**Computed change in volume per atom and distance to the site's neighbours for selected point defects in crystals that contain tungsten**

In the table, 14 point defects in crystals that contain tungsten appear with their change in volume per atom and distance to the site's neighbours. Each value was calculated with PET-MAD-S 1.6 in UPET.

| crystal | crystal structure | defect | change in volume (%) | mean distance to neighbours (Å) |
|---|---|---|---|---|
| Al10WMo | P312 | 3.33% Pb | 2.413 | 2.8775 |
| W3Si5Ge | Fmm2 | 20% In | 7.874 | 2.7252 |
| WMoSb2P2 | Cm | 12.5% Te | 0.250 | 2.7097 |
| W5Si8Ge2 | I4mm | 20% Nb | 1.455 | 2.6927 |
| W2MoSi6 | C222 | Nb-doped, cell of 36 atoms | 0.623 | 2.6295 |
| TaW2MoP4 | Pmm2 | 12.5% Nb | 0.525 | 2.5090 |
| WN | wurtzite | S-doped, cell of 36 atoms | 2.214 | 2.4065 |
| TaWMoP3 | Amm2 | 6.67% C | -1.881 | 2.3495 |
| WMo3N4 | P-3m1 | 25% O | 1.075 | 2.2645 |
| TaWN2 | Pmm2 | 6.25% O | -0.049 | 2.2395 |
| W2MoN3 | P-6m2 | C-doped, +2% biaxial strain in the (0001) plane, cell of 24 atoms | -0.105 | 2.1919 |
| ZrWN2 | P-6m2 | 12.5% Sn | 0.564 | 2.0760 |
| W3MoO12 | P4 | 4.17% F | -0.162 | 1.9640 |
| WSiC2 | P3m1 | 11.1% B | -1.634 | 1.7235 |

When the crystals were compared by change in volume per atom and by distance to the site's neighbours, a larger change in volume per atom was mostly matched by a larger distance to the site's neighbours. For S-doped WN compared with WMoSb2P2 with 12.5% Te, the tendency was reversed. The change in volume per atom was 2.214 % against 0.250 %, while the distance to the site's neighbours was 2.4065 Å against 2.7097 Å, so S-doped WN had the larger change in volume per atom and still the smaller distance to the site's neighbours. Reading down the column, we found the largest change in volume per atom for W3Si5Ge with 20% In (7.874 %) and the smallest change in volume per atom for TaWMoP3 with 6.67% C (-1.881 %).